Using UPET at the PET-OMat-S level, we obtain the defect formation energy and maximum shift of a host atom of 13 hydrogen interstitials, listed in the table.

```
crystal,crystal structure,defect,defect formation energy (eV),max. shift of a host atom (Å)
HfB2,P6/mmm,"H interstitial, cell of 25 atoms",1.370,0.0
TiTaAl4,Amm2,"H interstitial, cell of 37 atoms",0.365,0.1
HfCo2Si2,I4/mmm,"H interstitial, cell of 26 atoms",0.636,0.1
Nb3Pt,Pm-3n,"H interstitial, cell of 33 atoms",0.238,0.1
SrIr2,cubic Laves,"H interstitial, cell of 25 atoms",-0.136,0.1
HfN,I4/mmm,"H interstitial, −1% biaxial strain in the (001) plane, cell of 33 atoms",1.506,0.1
GaAlN2,Cm,"H interstitial, −1% biaxial strain in the (11-20) plane, cell of 33 atoms",2.240,0.2
Pd2Si,P-62m,"H interstitial, cell of 28 atoms",0.736,0.2
Ba3SrSi8,R32,"H interstitial, cell of 25 atoms",0.184,0.2
Sc2AlN3,P2/m,"H interstitial, cell of 25 atoms",1.033,0.5
Si7Sn,I-42m,"H interstitial, cell of 33 atoms",1.291,0.6
BeSe,zinc blende,"H interstitial, cell of 55 atoms",2.182,0.6
InN,wurtzite,"H interstitial, cell of 37 atoms",0.519,0.7
```

The defect formation energy does not follow the maximum shift of a host atom in any clear way across these crystals.

The protocol considers neutral defects only and references their energies to the pure elements for the exchanged atoms.